We calculate the minimum optical phonon frequency, maximum zone-centre phonon frequency without LO shift and density of 6 crystals that contain potassium with r2SCAN+rVV10 in the unnamed plane-wave code, and the table below gives the results.

```
crystal           min. optical phonon at Γ (cm⁻¹)  max. phonon at Γ, no LO shift (cm⁻¹)  density (g/cm³)
RbKAl2Cl8 (Cmmm)                              -65                                406.17             2.48
RbKAl2Br8 (Cmmm)                              -44                                327.55             3.56
K5AgS3 (P-62m)                                -31                                259.64             2.33
RbKAl2F8 (Cmmm)                               -37                                675.92             3.50
RbKAl2H8 (Cmmm)                                40                               1840.06             2.18
K2BrCl (P4/mmm)                                44                                155.82             2.45
```

RbKAl2H8 gives the lowest density we find in this table, 2.18 g/cm³, while RbKAl2Br8 gives the highest density, 3.56 g/cm³. As a tendency, the table pairs a higher density with a lower minimum optical phonon frequency. RbKAl2Br8 and RbKAl2Cl8 go against this tendency: RbKAl2Br8 has the higher density (3.56 g/cm³ against 2.48 g/cm³), yet its minimum optical phonon frequency is higher, -44 cm⁻¹ against -65 cm⁻¹. A close match in density (2.48 g/cm³ for RbKAl2Cl8, 2.45 g/cm³ for K2BrCl) does not carry over to the minimum optical phonon frequency, which is -65 cm⁻¹ for RbKAl2Cl8 and 44 cm⁻¹ for K2BrCl. A minus sign in front of a phonon frequency in the table denotes an imaginary frequency, and an imaginary frequency means that the structure is not stable in this form.